Calculated minimum direct gap and electron affinity of films with (100) faces

For 13 films with (100) faces, we collect here the minimum direct gap and electron affinity as calculated with PBEsol using VASP.

```
crystal          crystal structure    film  minimum direct gap (eV)  electron affinity (eV)
KLaC2O6(100)                Pmn2_1   7.7 Å                    3.411                    2.37
ScInO3(100)                   C2/m  23.0 Å                    2.204                    4.11
Mg3TeSeS(100)                 Imm2  10.7 Å                    2.051                    3.46
Sr2ScVO6(100)                 I4/m   8.3 Å                    1.655                    4.45
Mg3Zn2HgO6(100)                 C2   4.9 Å                    1.652                    4.31
GaIn2P3(100)                  Imm2   8.1 Å                    1.341                    4.02
InAlN2(100)                 Pna2_1   8.6 Å                    1.202                    4.33
In2O3(100)                    Pbcn  11.9 Å                    0.998                    4.89
Al2In2S5O(100)                  C2  18.1 Å                    0.894                    4.80
Ba2CdAs2(100)               Cmc2_1   6.8 Å                    0.730                    2.81
Al3As2P(100)                 I-4m2   5.9 Å                    0.503                    5.19
TeSe(100)                       C2  22.3 Å                    0.482                    4.84
Pb4TeSeS2(100)                C2/m   7.0 Å                    0.441                    4.85
```

In this set the minimum direct gap and the electron affinity pull in opposite directions: where the minimum direct gap is larger, the electron affinity is mostly smaller. Still, there are departures from the trend, such as Sr2ScVO6(100) and Ba2CdAs2(100). Here Sr2ScVO6(100) has the larger minimum direct gap, at 1.655 eV against 0.730 eV, while its electron affinity is larger, at 4.45 eV against 2.81 eV. Splitting the table helps here: the 6 crystals that contain oxygen average 1.802 eV in minimum direct gap, the remaining ones 0.964 eV. At one end of the range sits KLaC2O6(100), with a minimum direct gap of 3.411 eV. At the other end is Pb4TeSeS2(100), with 0.441 eV.